Listed here are the elastic constant C11, transverse speed of sound and elastic constant C13 of 10 crystals of four elements, each value calculated with MACE-MPA-0 in MACE.

```
crystal     structure  C11 (GPa)  transverse speed of sound (km/s)  C13 (GPa)
VCrWN3           P3m1     494.65                              3.55        179
FeRuBi2O6          R3     172.88                              2.16         70
Mg2ZnGeO4      P4/mmm     190.37                              3.25        112
Al4SbAs2P         R3m     124.69                              3.05         47
TiTa2Co8W        P3m1     328.43                              2.50        154
Na2CdSnO4       P-6m2     112.69                              2.21         31
NaLiNi4O6       P-3m1     243.69                              3.43         74
TiWSiC            R3m     330.56                              2.95        119
Cd2Hg2TeS3       P3m1      59.85                              1.51         28
TaAlW4Mo2      P4/mmm     422.81                              2.52        223
```

As a rule, the elastic constant C11 and the elastic constant C13 rise together in this table, though not in every case. The tendency does not hold for VCrWN3 and TaAlW4Mo2. The elastic constant C11 of VCrWN3 is higher (494.65 GPa against 422.81 GPa), but its elastic constant C13 (179 GPa) is lower than that of TaAlW4Mo2 (223 GPa).